Listed below are 6 crystals that contain bismuth with their volume per atom and band gap, all calculated in SIESTA 5.4.2 with vdW-DF-C09.

| crystal | volume per atom (Å³) | band gap (eV) |
|---|---|---|
| GeBiSbTe4 (I-4m2) | 32.55 | 0.000 |
| NiPdBi2 (P-3m1) | 21.01 | 0.000 |
| Bi2Sb2Te3Se3 (Cm) | 30.54 | 0.198 |
| Li3Bi (P6_3/mmc) | 21.25 | 0.419 |
| CuBiO2 (Immm) | 16.38 | 0.452 |
| LiPb2BiO6 (R3) | 14.20 | 0.688 |

The volume per atom hardly separates NiPdBi2 from Li3Bi (21.01 Å³ against 21.25 Å³), while the band gap does (0.000 eV against 0.419 eV). The band gap mostly falls as the volume per atom rises across the table. Bi2Sb2Te3Se3 runs against this: its volume per atom is larger than that of NiPdBi2 (30.54 Å³ against 21.01 Å³), yet its band gap is larger (0.198 eV against 0.000 eV).

The calculations do not establish that each of these crystals can be made, and some exist only on paper.